VASP 6.6.1 calculations at the PBE level supplied the effective electron mass, mean nearest-neighbour distance and effective hole mass of the 15 crystals that contain oxygen collected here.

```
crystal    structure  electron mass (mₑ)  mean nearest-neighbour distance (Å)  hole mass (mₑ)
CaPbO2          Pmma                 0.3                                2.334            0.35
BaCaMg2O4     P4/mmm                 0.3                                2.203            0.95
Zn3AlInO6        R3m                 0.2                                1.977            1.05
CaLaAlO4        I4mm                 0.7                                2.067            1.40
CaYGaO4         I4mm                 0.6                                2.038            1.44
MgSnO3           R3m                 0.2                                2.011            1.49
Mg3ZnO4         Pmmm                 0.3                                2.124            1.53
LaAlO3          R-3c                 1.0                                2.036            1.65
Li6ZnO4     P4_2/nmc                 0.6                                1.941            1.81
Lu2SiO5       P2_1/c                 0.5                                1.848            2.15
ZrGeO4        Pmc2_1                 0.5                                1.951            3.06
Cs2BiSbO4         C2                 0.9                                2.291            3.44
Na4SiGeO6         Cm                 0.5                                1.896            3.89
VAlSn2O8         I-4                 2.1                                1.845            4.81
LiAgSO4         P6_3                 0.6                                1.704            4.90
```

At the top stands CaPbO2, whose mean nearest-neighbour distance of 2.334 Å is the largest in the table. At the other end lies LiAgSO4, at 1.704 Å. In most rows, mean nearest-neighbour distance and effective hole mass pull in opposite directions: a larger mean nearest-neighbour distance usually comes with a smaller effective hole mass.

The rule does not hold for every pair. Cs2BiSbO4 has a larger mean nearest-neighbour distance than Zn3AlInO6 (2.291 Å against 1.977 Å), yet a larger effective hole mass (3.44 mₑ against 1.05 mₑ). With mean nearest-neighbour distances of 1.848 Å and 1.845 Å, Lu2SiO5 and VAlSn2O8 are almost level in mean nearest-neighbour distance, but not in effective hole mass, where they reach 2.15 mₑ and 4.81 mₑ.